This table records the shear modulus and density obtained for 6 crystals of two elements. All values were calculated with r2SCAN+D4 in VASP.

| crystal | shear modulus (GPa) | density (g/cm³) |
|---|---|---|
| MgCl2 (CdI2 type) | 14.3 | 2.377 |
| AlN (zinc blende) | 134.6 | 3.295 |
| InP (zinc blende) | 34.9 | 4.752 |
| ZnSe (zinc blende) | 27.7 | 5.338 |
| InN (zinc blende) | 54.9 | 6.884 |
| LaBi (rock salt) | 30.1 | 7.892 |

Comparing shear modulus with density for these crystals gave no clear tendency in either direction.